The table brings together 8 crystals that contain molybdenum and their density, density of states near the Fermi level and mean nearest-neighbour distance, every figure the result of a calculation with r2SCAN, run in GPAW.

```
crystal,structure,density (g/cm³),DOS within 0.2 eV of the Fermi level (states/eV per atom),mean nearest-neighbour distance (Å)
WMo,Ama2,14.48,0.37,2.59
Ru5Mo,Cm,11.99,0.84,2.65
HfMoCN,P3m1,10.73,0.62,2.20
Nb3Al2Mo3,Pmm2,7.94,0.88,2.59
AlMo2,I4/mmm,7.83,0.78,2.68
MoB,WC type,7.80,0.90,2.27
MoSi,P2_13,7.16,0.64,2.43
Al2Mo,P6/mmm,5.53,0.56,2.59
```

There is no obvious pattern linking the density of states near the Fermi level to the density in this set. Of all the crystals here, MoB has the highest density of states near the Fermi level, at 0.90 states/eV per atom, and WMo the lowest density of states near the Fermi level, at 0.37 states/eV per atom.